The following table collects minimum direct gap and shear modulus for 8 crystals that contain boron. These are calculated values, obtained with GFN1-xTB using tblite. Unlike the other columns, the mean atomic mass does not come from the calculations but from the formula of each crystal.

| crystal | structure | minimum direct gap (eV) | shear modulus (GPa) | mean atomic mass (u) |
|---|---|---|---|---|
| B6PN5 | Cm | 4.2 | 272 | 14 |
| AlB3P2N2 | P3m1 | 0.2 | 98 | 19 |
| BP | zinc blende | 3.2 | 135 | 21 |
| BP | R-3m | 2.5 | 125 | 21 |
| AlB3P4 | P-4m2 | 1.1 | 82 | 23 |
| B3AsPN | Cm | 0.4 | 115 | 25 |
| B3AsP2 | Imm2 | 2.6 | 133 | 28 |
| AlB4As4N | R3m | 1.1 | 103 | 38 |

The shear modulus of B6PN5, 272 GPa, is the highest in the table, while that of AlB3P4, 82 GPa, is the lowest. Crystals with a higher shear modulus tend to have a larger minimum direct gap as well. We should not read too much into this tendency. For B3AsPN the shear modulus is 115 GPa and for AlB3P4 it is 82 GPa, so B3AsPN has the higher shear modulus. Its minimum direct gap, however, is smaller, at 0.4 eV against 1.1 eV.